# Table of mean nearest-neighbour distance, surface energy and work function for films with (110) faces

For each of 10 films with (110) faces, the table gives the mean nearest-neighbour distance, surface energy and work function as calculated with LDA in CP2K 2026.2.

| crystal | crystal structure | film | mean nearest-neighbour distance (Å) | surface energy (J/m²) | work function (eV) |
|---|---|---|---|---|---|
| MgSc(110) | CsCl type | 7.6 Å | 3.01 | 1.206 | 4.01 |
| Al4Cu(110) | I4/mmm | 8.0 Å | 2.61 | 1.194 | 4.50 |
| MgIn(110) | P4/mmm | 9.3 Å | 3.14 | 0.666 | 4.16 |
| ZrSiGe(110) | F222 | 4.4 Å | 2.52 | 1.738 | 4.06 |
| MoB(110) | I4_1/amd | 5.5 Å | 2.02 | 3.412 | 5.23 |
| Al2NiCu(110) | P4/mmm | 8.2 Å | 2.43 | 1.609 | 4.86 |
| Sn(110) | I4_1/amd | 4.1 Å | 2.86 | 0.625 | 4.71 |
| ScNi2Sb(110) | Heusler | 6.5 Å | 2.57 | 1.443 | 4.12 |
| InBi(110) | zinc blende | 7.1 Å | 2.88 | 0.425 | 4.47 |
| AlNi(110) | CsCl type | 10.1 Å | 2.40 | 1.952 | 4.86 |

- At 3.14 Å, the mean nearest-neighbour distance of MgIn(110) is the largest in the table. The mean nearest-neighbour distance of MoB(110), at 2.02 Å, is the smallest.
- Crystals with a larger mean nearest-neighbour distance tend to have a lower surface energy.
- One departure from the tendency involves MgSc(110) and Sn(110). Although MgSc(110) has the larger mean nearest-neighbour distance of the two, at 3.01 Å against 2.86 Å, its surface energy of 1.206 J/m² is higher than the 0.625 J/m² of Sn(110).